### Calculated values for crystals of space group P-3m1: formation energy and volume per atom

Collected below are the formation energy and volume per atom of 8 crystals of space group P-3m1, obtained from PBE calculations carried out with GPAW 26.7.0.

| crystal | formation energy (eV/atom) | volume per atom (Å³) |
|---|---|---|
| BaNa2S2 | −1.4918 | 27.504 |
| TiNb2MoN4 | −0.9604 | 10.395 |
| Zr2TiSe6 | −0.9500 | 21.660 |
| Ta2Nb4C3 | −0.5959 | 14.076 |
| Cd6SeS5 | −0.5093 | 21.106 |
| Sn3Te2Se | −0.3236 | 30.926 |
| Ti2Mo | −0.0784 | 16.311 |
| CuAgSn2 | −0.0022 | 21.584 |

No crystal in the table exceeds Sn3Te2Se in volume per atom (30.926 Å³), and none falls below TiNb2MoN4 (10.395 Å³). Across these crystals, formation energy and volume per atom appear to vary independently of one another. The 3 crystals that contain titanium have a mean volume per atom of 16.122 Å³, compared with 23.039 Å³ for the rest.